Table: gap between filled and empty levels and maximum atomic spin moment of point defects in crystals that contain germanium

Here we look at 10 point defects in crystals that contain germanium. For each one the table gives gap between filled and empty levels and maximum atomic spin moment, calculated with PBE using VASP. These results rest on structures relaxed with PBEsol, which is another method than the one used here.

| crystal | crystal structure | defect | gap between filled and empty levels (eV) | max. spin moment of an atom (μB) |
|---|---|---|---|---|
| Ge3N4 | P31c | C-doped, cell of 28 atoms | 0.7 | 0.388 |
| SiGe7 | P-43m | Ge vacancy (next to 4 Ge), cell of 31 atoms | 0.0 | 0.000 |
| Ge3Sn | P6_3mc | Ge vacancy (next to 3 Ge and 1 Sn), cell of 31 atoms | 0.0 | 0.000 |
| Si3Ge7 | R3m | Ge vacancy (site 1 of 7), cell of 29 atoms | 0.0 | 0.017 |
| Mg2Ge | antifluorite | Mg vacancy, cell of 23 atoms | 0.0 | 0.000 |
| GeTe | R3m | Te-on-Ge antisite, +1.6% biaxial strain in the (0001) plane, cell of 32 atoms | 0.0 | 0.008 |
| SiGeO4 | P2_1 | F-doped, cell of 24 atoms | 0.7 | 0.333 |
| SiGeSnN4 | Pm | 12.5% C | 0.6 | 0.371 |
| Mg2SiGeN4 | P2_1 | Mg vacancy (site 2 of 2), cell of 31 atoms | 0.0 | 0.269 |
| Hf2GeO6 | C222 | B-doped, cell of 36 atoms | 0.0 | 0.183 |

The gap between filled and empty levels and the maximum atomic spin moment tend to move together. A crystal with a larger gap between filled and empty levels usually has a larger maximum atomic spin moment as well. Not every pair fits. Compare F-doped SiGeO4 (gap between filled and empty levels 0.7 eV, maximum atomic spin moment 0.333 μB) with SiGeSnN4 with 12.5% C (gap between filled and empty levels 0.6 eV, maximum atomic spin moment 0.371 μB). The gap between filled and empty levels is larger for F-doped SiGeO4, and yet the maximum atomic spin moment is smaller. For the maximum atomic spin moment, a mean of 0.343 μB holds for the 3 crystals that contain nitrogen, and a mean of 0.077 μB for the others.